For 11 films that contain strontium, the electron affinity, ionisation energy and mean nearest-neighbour distance were calculated with r2SCAN using VASP, and the results are collected in the table below.

| crystal | crystal structure | film | electron affinity (eV) | ionisation energy (eV) | mean nearest-neighbour distance (Å) |
|---|---|---|---|---|---|
| SrF2(110) | fluorite | 16.3 Å | 0.5 | 6.8 | 2.47 |
| SrBrF(100) | P4/nmm | 10.4 Å | 1.1 | 6.1 | 2.68 |
| SrZrO3(100) | Pnma | 8.7 Å | 2.0 | 6.1 | 2.12 |
| Sr3As4(010) | Fdd2 | 4.4 Å | 2.2 | 3.5 | 2.77 |
| SrCaPCl(110) | P4/mmm | 9.1 Å | 2.3 | 3.5 | 2.88 |
| SrCuSb(11-20) | P6_3/mmc | 8.9 Å | 2.7 | 3.7 | 2.75 |
| SrCaTe2(001) | – | 13 Å, Ca at the surface | 2.8 | 5.1 | 3.22 |
| SrZn2P2(11-20) | P-3m1 | 6.1 Å | 2.9 | 4.0 | 2.51 |
| SrHfSb2(11-20) | R-3m | 8.4 Å | 3.5 | 3.9 | 2.93 |
| SrGe2(11-20) | CdI2 type | 4.1 Å | 3.6 | 3.7 | 2.73 |
| SrBi2O6(11-20) | P-31m | 5.6 Å | 6.0 | 7.4 | 2.08 |

The mean nearest-neighbour distance ranges from 2.08 Å for SrBi2O6(11-20) to 3.22 Å for SrCaTe2(001). On the whole, the mean nearest-neighbour distance tends to fall as the ionisation energy rises. SrCaTe2(001) and SrCuSb(11-20) go against this tendency. SrCaTe2(001) has the higher ionisation energy (5.1 eV against 3.7 eV), yet its mean nearest-neighbour distance is larger (3.22 Å against 2.75 Å).